Elastic constant C12 and lattice parameter c of crystals with the hcp structure

The table contains 15 crystals with the hcp structure. For each crystal it shows the elastic constant C12 and lattice parameter c, calculated with PET-MAD-S 1.6 in UPET.

\begin{tabular}{lrr}
\hline
crystal & C12 (GPa) & c (Å) \\
\hline
Na & 10 & 6.1609 \\
Pb & 40 & 5.8824 \\
Tl & 46 & 5.6977 \\
Lu & 35 & 5.5333 \\
Zr & 67 & 5.1871 \\
Mg & 31 & 5.1741 \\
Li & 14 & 5.1089 \\
Hf & 59 & 5.0796 \\
Ag & 67 & 4.7889 \\
Ti & 98 & 4.6813 \\
Al & 75 & 4.6614 \\
Ir & 146 & 4.4456 \\
Ru & 159 & 4.2703 \\
Cu & 118 & 4.1420 \\
Fe & 154 & 3.8513 \\
\hline
\end{tabular}

Of all crystals in the table, Ru has the highest elastic constant C12 and Na the lowest. The table shows a tendency for the lattice parameter c to decrease as the elastic constant C12 increases. Some crystals do not fit this tendency. Compare Tl and Li. Tl has the higher elastic constant C12, 46 GPa against 14 GPa. Its lattice parameter c, however, is larger: 5.6977 Å against 5.1089 Å.